For 9 crystals that contain germanium, the mean nearest-neighbour distance, density and formation energy were calculated with PET-OMat-S using UPET, and the results are collected in the table below.

```
crystal             mean nearest-neighbour distance (Å)  density (g/cm³)  formation energy (eV/atom)
Sc2GeTe (I-42d)                                  2.7000              3.7                      -0.524
GdV2Ge2 (I4/mmm)                                 2.6362              7.6                      -0.531
MgMn6Ge5Sn (P-6m2)                               2.5548              7.2                      -0.142
TiVSiGe (Pmmm)                                   2.5421              5.7                      -0.349
Si2Ge3Sn3 (Fmm2)                                 2.5398              4.8                       0.087
Ge3As4 (P6_3/m)                                  2.5165              4.5                       0.194
Cu2GeSe3 (Imm2)                                  2.4175              5.4                      -0.245
VCo4Ge (Pmc2_1)                                  2.3954              8.8                      -0.153
GeSnC (Imm2)                                     2.1938              6.2                       0.576
```

In most cases, a larger mean nearest-neighbour distance is accompanied by a lower formation energy. Compared with Cu2GeSe3, MgMn6Ge5Sn has the larger mean nearest-neighbour distance (2.5548 Å against 2.4175 Å) and nevertheless the higher formation energy (-0.142 eV/atom against -0.245 eV/atom), contrary to the tendency.

The same irregularity appears for Si2Ge3Sn3 relative to VCo4Ge. Here Si2Ge3Sn3 has the larger mean nearest-neighbour distance of the two, with 2.5398 Å against 2.3954 Å, and yet its formation energy is higher, amounting to 0.087 eV/atom as against -0.153 eV/atom for VCo4Ge. The mean nearest-neighbour distance ranges from 2.1938 Å for GeSnC to 2.7000 Å for Sc2GeTe.